Calculated band gap and ionisation energy for films with (001) faces that contain germanium

Below are the band gap and ionisation energy of 11 films with (001) faces that contain germanium. All values were calculated with HSE06 using VASP. All geometries come from an earlier relaxation with PBE.

| crystal | crystal structure | film | band gap (eV) | ionisation energy (eV) |
|---|---|---|---|---|
| Ru2SiGe(001) | P2_1 | 9.7 Å | 0.4 | 4.923 |
| Ge(001) | diamond | 17.3 Å, H-capped | 1.1 | 4.851 |
| Ge2Sn3O10(001) | – | 8 Å, Ge at the surface | 2.0 | 8.657 |
| Ge5Se2O8(001) | – | 9 Å, Se at the surface | 2.3 | 7.066 |
| Si2GeN4(001) | P2_1/m | 13.6 Å | 2.6 | 6.603 |
| Ge5S2O8(001) | – | 9 Å, S at the surface | 2.7 | 7.754 |
| Si2GeO6(001) | – | 8 Å, Ge at the surface | 2.9 | 7.587 |
| GeO2(001) | P4_12_12 | 9.1 Å | 3.8 | 9.340 |
| GeSnO4(001) | P2/c | 5.1 Å | 4.3 | 9.801 |
| SiGeO4(001) | P2_1/c | 9.4 Å | 4.4 | 8.490 |
| TiGe2O6(001) | C2 | 17.6 Å | 5.7 | 9.358 |

As a rough rule here, the larger the band gap, the higher the ionisation energy. Compare Si2GeO6(001) with Ge2Sn3O10(001). The band gap is larger for Si2GeO6(001) (2.9 eV against 2.0 eV), but the ionisation energy of Si2GeO6(001) is lower (7.587 eV against 8.657 eV). Of the crystals in the table, GeSnO4(001) has the highest ionisation energy, at 9.801 eV, and Ge(001) the lowest, at 4.851 eV.